The table below lists outward shift of the neighbours, defect formation energy and maximum shift of a host atom for 7 strontium vacancies in crystals that contain oxygen, all calculated with MACE-MPA-0+D3(BJ) in MACE 0.3.16.

```
crystal     crystal structure                                       defect  mean outward shift of neighbours (Å)  defect formation energy (eV)  max. shift of a host atom (Å)
Sr3GeO5                 P-43m                 Sr vacancy, cell of 35 atoms                                  0.23                           6.4                            0.3
SrO                 rock salt                 Sr vacancy, cell of 31 atoms                                  0.18                           0.8                            0.2
Sr2HfSnO6                I4/m                 Sr vacancy, cell of 29 atoms                                  0.13                           8.8                            0.3
Sr2ZrTiO6                I4/m                 Sr vacancy, cell of 39 atoms                                  0.12                           8.0                            0.2
BaSrZrGeO6              F-43m                 Sr vacancy, cell of 39 atoms                                  0.12                           7.4                            0.1
SrTiO3       cubic perovskite                 Sr vacancy, cell of 34 atoms                                  0.09                           8.6                            0.1
Sr3Ti2O7               I4/mmm  Sr vacancy (12-fold site), cell of 23 atoms                                  0.06                           9.3                            0.1
```

Outward shift of the neighbours and defect formation energy tend to move in opposite directions here: where the outward shift of the neighbours is larger, the defect formation energy is mostly lower. Not every pair follows it. For the Sr vacancy in Sr2HfSnO6 the outward shift of the neighbours is 0.13 Å and for the Sr vacancy in Sr2ZrTiO6 it is 0.12 Å, but the defect formation energy of the Sr vacancy in Sr2HfSnO6 (8.8 eV) is higher than that of the Sr vacancy in Sr2ZrTiO6 (8.0 eV). Of all crystals in the table, the Sr vacancy in Sr3Ti2O7 has the highest defect formation energy (9.3 eV) and the Sr vacancy in SrO the lowest defect formation energy (0.8 eV). If we group the 3 crystals that contain titanium on their own, their defect formation energy averages 8.6 eV. The others average 5.9 eV.

The defects are neutral, and their energies are for atoms exchanged with the pure elements.